This entry collects calculated values of the maximum atomic spin moment and maximum gap near the Fermi level for 6 point defects in crystals that contain oxygen. All calculations were carried out in the unnamed plane-wave code at the r2SCAN+D4 level. The calculations start from structures that had already been relaxed at the PBEsol level.

| crystal | crystal structure | defect | max. spin moment of an atom (μB) | max. gap near the Fermi level (eV) |
|---|---|---|---|---|
| LuGaO3 | Cm | Lu vacancy (6-fold site), cell of 29 atoms | 0.50 | 2.772 |
| MgZnO2 | R-3m | Zn vacancy, −1.5% biaxial strain in the (0001) plane, cell of 27 atoms | 0.15 | 3.750 |
| Gd2O3 | Ia-3 | Cl-doped, cell of 40 atoms | 6.88 | 3.201 |
| Zn3CdSO3 | Pm | Ag-doped, +1.5% biaxial strain in the (001) plane, cell of 32 atoms | 0.30 | 0.410 |
| AlGa2InO6 | Cm | Ga vacancy (6-fold site), cell of 29 atoms | 0.65 | 1.769 |
| GaInO3 | R3 | 12.5% Zn | 0.10 | 2.319 |

The values of the maximum atomic spin moment and of the maximum gap near the Fermi level appear largely unrelated in the present selection. At the upper end of the maximum gap near the Fermi level values stands the Zn vacancy in MgZnO2, with 3.750 eV. At the lower end stands Ag-doped Zn3CdSO3, with 0.410 eV.